None of the numbers in this table were measured. They are the volume per atom and formation energy of 17 crystals of space group P2_1/c, computed with PET-MAD-S 1.6 in UPET. Unlike the other columns, the mean atomic mass requires no calculation of the crystal. The formula alone fixes it.

```
crystal     volume per atom (Å³)  formation energy (eV/atom)  mean atomic mass (u)
CdSb4                       32.7                        0.02                   120
Ca2ZrHfTe6                  31.1                       -1.29                   112
AgIrTe4                     25.9                       -0.18                   135
RuSb4                       25.3                       -0.05                   118
PdPtTe4                     25.0                       -0.27                   135
PdBi                        21.5                       -0.27                   158
CdP4                        20.7                       -0.13                    47
LiScN2Cl2                   20.4                       -1.29                    25
CuP2                        16.0                       -0.16                    42
RuP4                        15.7                       -0.51                    45
TiSiGe                      14.8                       -0.45                    50
RhSi                        13.2                       -0.82                    65
LiAgF4                      13.0                       -1.87                    32
Na3ScF6                     12.9                       -3.55                    23
ZnGeN2                      11.9                       -0.29                    42
LiScN2F2                    11.6                       -2.09                    20
LiBeN                        8.4                       -1.02                    10
```

The largest volume per atom belongs to CdSb4 (32.7 Å³), while LiBeN has the smallest (8.4 Å³). As a rule of thumb, the volume per atom follows the mean atomic mass here. A crystal whose mean atomic mass is higher mostly has a volume per atom that is larger. One exception is PdBi. Its mean atomic mass of 158 u is higher than the 112 u of Ca2ZrHfTe6, but its volume per atom, at 21.5 Å³, is smaller than that of Ca2ZrHfTe6, at 31.1 Å³. If we separate the 3 crystals that contain tellurium from the rest, the mean volume per atom comes to 27.3 Å³ for that group and 17.0 Å³ for the others.